## Table of maximum atomic spin moment and gap between filled and empty levels for germanium-doped crystals that contain oxygen

For 7 germanium-doped crystals that contain oxygen, the maximum atomic spin moment and gap between filled and empty levels were calculated with PBE. The program used was CP2K 2026.2. The table below shows the results. The structures used here are not relaxed with the same method. They were relaxed earlier with PBEsol.

| crystal | crystal structure | defect | max. spin moment of an atom (μB) | gap between filled and empty levels (eV) |
|---|---|---|---|---|
| HfCdAs2O8 | I-4m2 | Ge-doped, cell of 36 atoms | 0.13 | 0.000 |
| Li2PNO2 | Cmc2_1 | Ge-doped, cell of 36 atoms | 0.39 | 0.000 |
| ScBO3 | R-3c | Ge-doped, cell of 40 atoms | 0.61 | 0.728 |
| SbO2 | C2/c | Ge-doped, cell of 36 atoms | 0.65 | 0.942 |
| ScAl2GaO6 | R3 | Ge-doped, cell of 40 atoms | 0.67 | 0.244 |
| Al2O3 | R-3c | Ge-doped, cell of 40 atoms | 0.69 | 0.433 |
| NiSb2O4 | P4_2/mbc | Ge-doped, cell of 28 atoms | 1.40 | 0.000 |

In this table, the maximum atomic spin moment and the gap between filled and empty levels show no clear relation.